# Point defects in crystals that contain palladium: change in volume per atom and density of states near the Fermi level

The table below lists the change in volume per atom and density of states near the Fermi level of 11 point defects in crystals that contain palladium. I calculated all values with HSE06 in the unnamed plane-wave code.

| crystal | crystal structure | defect | change in volume (%) | DOS within 0.4 eV of the Fermi level (states/eV per atom) |
|---|---|---|---|---|
| PdPt2 | I4/mmm | Ga-doped, cell of 27 atoms | −0.294 | 1.00 |
| Pd | fcc | 6.25% Ta | 0.660 | 0.88 |
| V3Pd | Pm-3n | 4.17% Mo | 0.493 | 0.86 |
| ZrPdAs | P-62m | Hf-doped, cell of 27 atoms | −0.123 | 0.49 |
| FePd3 | Cu3Au type | 12.5% Ni | −0.250 | 0.45 |
| ScInPdPt | F-43m | Tl-doped, cell of 32 atoms | 0.333 | 0.38 |
| Pd3Se4 | I4_1/amd | Te-doped, cell of 28 atoms | 1.279 | 0.34 |
| NiCuPdSn | Pmmm | 12.5% Ag | 0.701 | 0.32 |
| TiPd3 | P6_3/mmc | 2.78% Au | 0.445 | 0.30 |
| NiCuPd4Sn2 | Pmmm | 12.5% Pt | 0.087 | 0.28 |
| TaPd3 | I4/mmm | Au-doped, cell of 36 atoms | 0.433 | 0.28 |

Of all entries, Te-doped Pd3Se4 has the largest change in volume per atom, at 1.279 %, and Ga-doped PdPt2 the smallest, at −0.294 %. The density of states near the Fermi level and change in volume per atom columns show no clear relation to each other.